Computed net spin moment per atom and degree of spin polarisation near the Fermi level of selected crystals that contain molybdenum

For 6 crystals that contain molybdenum, the net spin moment per atom and degree of spin polarisation near the Fermi level were calculated with r2SCAN+rVV10 using VASP 6.6.1. The results are given in the table. The calculations used crystal structures that had been relaxed with PBE. The mean atomic mass in the table is determined by the composition alone and is not an output of the calculations.

```
crystal    structure  net moment per atom (μB)  degree of spin polarisation (%)  mean atomic mass (u)
VMoSe4          Cmmm                     0.282                               17                 77.13
Ba2FeMoO6      Fm-3m                     0.400                              100                 52.24
Ba2CoMoO6      Fm-3m                     0.300                              100                 52.55
PtMoSe4         Cmmm                     0.174                                2                101.15
FeCoMo4B4       P4/m                     0.345                                8                 54.18
Co6WMo         P-6m2                     0.445                               21                 79.17
```

For most pairs of crystals in the table, the one with the higher mean atomic mass has the lower degree of spin polarisation near the Fermi level. An exception is Co6WMo: its mean atomic mass is higher than that of FeCoMo4B4 (79.17 u against 54.18 u), yet its degree of spin polarisation near the Fermi level is higher (21 % against 8 %).